# Density of states near the Fermi level and distance to the site's neighbours of point defects in crystals that contain sulfur from calculation

Listed below are 10 point defects in crystals that contain sulfur, each with its density of states near the Fermi level and distance to the site's neighbours as calculated with r2SCAN in the unnamed code.

```
crystal,crystal structure,defect,DOS within 0.4 eV of the Fermi level (states/eV per atom),mean distance to neighbours (Å)
CoNi2S4,spinel,"Al-doped, cell of 28 atoms",0.53,2.24
CoS,NiAs type,"Fe-doped, cell of 36 atoms",0.63,2.38
Co2CuS4,spinel,"Ag-doped, cell of 28 atoms",0.43,2.38
TiS,NiAs type,"Mo-doped, cell of 36 atoms",0.62,2.49
Nb3S4,P6_3/m,"P-doped, cell of 28 atoms",0.39,2.54
MgCu3Se2S2,P3m1,"Bi-doped, cell of 32 atoms",0.58,2.64
Zr2CS,P6_3/mmc,"Cl-doped, cell of 32 atoms",0.25,2.75
Cd2SnSe2S,P3m1,25% Ga,0.19,2.79
Re3SnTe4S4,R3m,"Bi-doped, cell of 48 atoms",0.41,2.91
Cd3SeS2,P-3m1,25% Bi,0.11,3.15
```

Where the density of states near the Fermi level is higher, the distance to the site's neighbours is usually smaller. For Mo-doped TiS, the density of states near the Fermi level of 0.62 states/eV per atom exceeds the 0.53 states/eV per atom of Al-doped CoNi2S4, yet its distance to the site's neighbours is larger, 2.49 Å against 2.24 Å, contrary to the trend. Another counterexample involves Bi-doped MgCu3Se2S2 and Ag-doped Co2CuS4. The density of states near the Fermi level of Bi-doped MgCu3Se2S2 is higher, at 0.58 states/eV per atom against 0.43 states/eV per atom for Ag-doped Co2CuS4, whereas its distance to the site's neighbours, 2.64 Å, is larger than that of Ag-doped Co2CuS4, 2.38 Å. Of the crystals listed, Fe-doped CoS has the highest density of states near the Fermi level, 0.63 states/eV per atom, and Cd3SeS2 with 25% Bi the lowest, 0.11 states/eV per atom. On average, the density of states near the Fermi level is 0.29 states/eV per atom for the 3 crystals that contain selenium, against 0.47 states/eV per atom for the rest.